## Density of states near the Fermi level, maximum shift of a host atom and defect formation energy of point defects in crystals that contain palladium

The table lists the density of states near the Fermi level, maximum shift of a host atom and defect formation energy of 8 point defects in crystals that contain palladium, all calculated with r2SCAN+D3(BJ)-ATM in the unnamed code.

```
crystal      crystal structure                                                             defect  DOS within 0.4 eV of the Fermi level (states/eV per atom)  max. shift of a host atom (Å)  defect formation energy (eV)
Th3HfPd12                P-3m1                                   H interstitial, cell of 33 atoms                                                      0.229                           0.08                          0.63
Pd5GeSn                 P4/mmm                        Pd vacancy (12-fold site), cell of 27 atoms                                                      0.243                           0.04                          1.28
Cu4Pd                     I4/m                                       Pd vacancy, cell of 29 atoms                                                      0.302                           0.08                          1.60
Cu2AuPd6Sn3               Pmmm  Cu-on-Sn antisite (next to 2 Au, 2 Cu and 8 Pd), cell of 24 atoms                                                      0.326                           0.19                          0.59
CuPd2Sn                 P4/mmm                                       Cu vacancy, cell of 31 atoms                                                      0.356                           0.08                          0.38
ScPd6Sb                 P4/mmm                                   O interstitial, cell of 33 atoms                                                      0.399                           0.33                          0.13
ZrPdAs                   P-62m                                  As interstitial, cell of 28 atoms                                                      0.440                           1.23                          3.01
PdPt                    P4/mmm                                       Pd vacancy, cell of 31 atoms                                                      1.388                           0.10                          0.96
```

Crystals with a higher density of states near the Fermi level tend to have a larger maximum shift of a host atom as well. One exception involves the Pd vacancy in PdPt and the O interstitial in ScPd6Sb. Although the Pd vacancy in PdPt has the higher density of states near the Fermi level, with 1.388 states/eV per atom against 0.399 states/eV per atom, its maximum shift of a host atom of 0.10 Å is smaller than that of the O interstitial in ScPd6Sb, 0.33 Å. The H interstitial in Th3HfPd12 has the lowest density of states near the Fermi level of the set and the Pd vacancy in PdPt the highest, with 0.229 states/eV per atom and 1.388 states/eV per atom.